Calculated density of states near the Fermi level and work function for films that contain platinum

For 11 films that contain platinum, the density of states near the Fermi level and work function were calculated with revPBE using SIESTA. The values are given below. Geometries were taken from a previous relaxation with PBEsol.

| crystal | crystal structure | film | DOS within 0.2 eV of the Fermi level (states/eV per atom) | work function (eV) |
|---|---|---|---|---|
| Pt2SiGe(010) | P2_1/m | 3.6 Å | 0.622 | 4.75 |
| PtIrSiGe(010) | P2_1/m | 7.2 Å | 0.455 | 4.49 |
| PtGe2(010) | Pnnm | 6.2 Å | 0.494 | 4.43 |
| CoCuPt2(110) | Pmmm | 6.5 Å | 1.012 | 4.91 |
| NiPtSi2(100) | Pmn2_1 | 10.5 Å | 0.354 | 4.65 |
| GaInPt(110) | half-Heusler | 6.5 Å | 0.596 | 4.11 |
| AlCo2Pt(110) | Pmmm | 8.5 Å | 1.289 | 4.59 |
| PdPtSiGe(010) | Pmc2_1 | 12.2 Å | 0.383 | 4.02 |
| YZnPt(110) | I4mm | 7.5 Å | 0.530 | 2.85 |
| ZrPtSi2(010) | Pmc2_1 | 13.8 Å | 0.630 | 2.28 |
| Fe3Pt(111) | Cu3Au type | 6.4 Å | 1.219 | 4.62 |

No clear relation between density of states near the Fermi level and work function is seen in this table. In terms of work function, CoCuPt2(110) comes out on top with 4.91 eV, and ZrPtSi2(010) at the bottom with 2.28 eV.